The following table gives calculated values of volume per atom, density and band gap for 9 crystals of space group P-3m1. All calculations used LDA and were run in SIESTA.

```
crystal,volume per atom (Å³),density (g/cm³),band gap (eV)
Al2S3,17.962,2.776,0.80
Sr2CaBi2,36.087,5.828,0.21
Al2Te3,26.161,5.545,0.00
CuPd5Sn6,19.129,9.461,0.00
InAu3Sn4,23.554,10.403,0.00
K2PtC2,22.390,4.410,0.92
Al2Se3,21.070,4.585,0.25
Ga2InN3,10.322,7.944,0.29
PdReTe4,24.318,9.139,0.00
```

In the series Al2S3 0.80 eV, Al2Se3 0.25 eV, Al2Te3 0.00 eV, one element moves down a group of the periodic table, and the band gap falls at each step. Crystals with a larger band gap tend to have a lower density. Compare Ga2InN3 and Al2Te3: the band gap is 0.29 eV for Ga2InN3 and 0.00 eV for Al2Te3, so Ga2InN3 has the larger band gap. Its density, however, is higher: 7.944 g/cm³ against 5.545 g/cm³.